Point defects in crystals that contain lead: change in volume per atom and density of states near the Fermi level

Take 7 point defects in crystals that contain lead. Their change in volume per atom and density of states near the Fermi level were worked out with PBE in VASP 6.6.1, and that is what the table shows.

```
crystal	crystal structure	defect	change in volume (%)	DOS within 0.4 eV of the Fermi level (states/eV per atom)
InPbTe2	R-3m	12.5% Cl	0.8	0.434
LaAgPbSb	P4/nmm	Cd-doped, cell of 32 atoms	0.4	0.566
PdPb2	I4/mcm	Sn-doped, cell of 24 atoms	-0.6	0.489
SiPb	wurtzite	In-doped, cell of 36 atoms	-0.7	0.143
Li4GaAu2Pb	R3m	In-doped, cell of 32 atoms	-1.1	0.291
TaPbSe2	P-6m2	25% W	-1.2	0.268
Ag5Pb2O6	P-31m	16.7% Al	-4.6	0.098
```

Of all the crystals here, the change in volume per atom is largest for InPbTe2 with 12.5% Cl (0.8 %) and smallest for Ag5Pb2O6 with 16.7% Al (-4.6 %). There is a tendency here: where the change in volume per atom is larger, the density of states near the Fermi level is usually higher too. Compare InPbTe2 with 12.5% Cl with Cd-doped LaAgPbSb. The change in volume per atom is larger for InPbTe2 with 12.5% Cl (0.8 % against 0.4 %), but the density of states near the Fermi level of InPbTe2 with 12.5% Cl is lower (0.434 states/eV per atom against 0.566 states/eV per atom).